## Calculated basal-plane lattice thermal conductivity at 300 K and bulk modulus of crystals that contain tellurium

Below, 6 crystals that contain tellurium are listed together with their basal-plane lattice thermal conductivity at 300 K and bulk modulus. All values were computed in UPET with PET-OMAD-S.

| crystal | basal-plane lattice thermal conductivity at 300 K (W/(m K)) | bulk modulus (GPa) |
|---|---|---|
| CsBiTe2 (R-3m) | 1.16 | 22.9 |
| GaAgTe2 (I-42d) | 2.16 | 46.0 |
| MgTe (wurtzite) | 8.03 | 36.2 |
| Zn2TeS (R3m) | 10.18 | 58.1 |
| ZnTe (wurtzite) | 16.41 | 48.3 |
| Cd2HgTe3 (P3m1) | 1.57 | 39.9 |

The highest bulk modulus in the table belongs to Zn2TeS (58.1 GPa), the lowest bulk modulus to CsBiTe2 (22.9 GPa). Basal-plane lattice thermal conductivity at 300 K and bulk modulus are positively correlated in this set: crystals whose basal-plane lattice thermal conductivity at 300 K is higher mostly have a higher bulk modulus. The trend does not hold for MgTe and GaAgTe2. Although the basal-plane lattice thermal conductivity at 300 K of MgTe, 8.03 W/(m K), is higher than that of GaAgTe2, 2.16 W/(m K), the bulk modulus of MgTe (36.2 GPa) is lower than that of GaAgTe2 (46.0 GPa).